For 9 point defects in crystals that contain rubidium, the table gives defect formation energy, outward shift of the neighbours and maximum shift of a host atom. The values come from PET-MAD-S 1.6 calculations that I run in UPET.

| crystal | crystal structure | defect | defect formation energy (eV) | mean outward shift of neighbours (Å) | max. shift of a host atom (Å) |
|---|---|---|---|---|---|
| Rb2Li2SeS | P2_1/m | S vacancy, cell of 23 atoms | 5.5 | 0.224 | 0.3 |
| RbTlTe | Pnma | Tl-on-Rb antisite, cell of 24 atoms | 1.5 | -0.044 | 0.1 |
| RbWN2F | P4/mmm | Rb vacancy, cell of 29 atoms | 3.1 | -0.003 | 0.1 |
| RbZn4As3 | P4/mmm | As-on-Zn antisite, cell of 32 atoms | 2.0 | 0.063 | 0.1 |
| RbW2O6 | Fm-3m | W vacancy, cell of 35 atoms | 12.9 | 0.142 | 0.2 |
| RbAgF3 | cubic perovskite | Rb vacancy, cell of 34 atoms | 5.1 | 0.117 | 0.1 |
| RbBiTe2 | P6_3/mmc | Bi vacancy, cell of 31 atoms | 3.3 | -0.015 | 0.1 |
| Rb2AgPdF6 | I4/mmm | Rb vacancy, cell of 29 atoms | 4.1 | 0.064 | 0.1 |
| Rb2WCl6 | Fm-3m | Rb vacancy, cell of 35 atoms | 3.1 | -0.021 | 0.1 |

As a rule, though not a strict one, a crystal with a higher defect formation energy also has a larger outward shift of the neighbours. The Bi vacancy in RbBiTe2 and the As-on-Zn antisite in RbZn4As3 go against this: the Bi vacancy in RbBiTe2 has the higher defect formation energy (3.3 eV against 2.0 eV), yet its outward shift of the neighbours is smaller, -0.015 Å against 0.063 Å. The outward shift of the neighbours is largest for the S vacancy in Rb2Li2SeS, at 0.224 Å, and smallest for the Tl-on-Rb antisite in RbTlTe, at -0.044 Å. Each defect is neutral, and its energy is for atoms exchanged with the pure elements.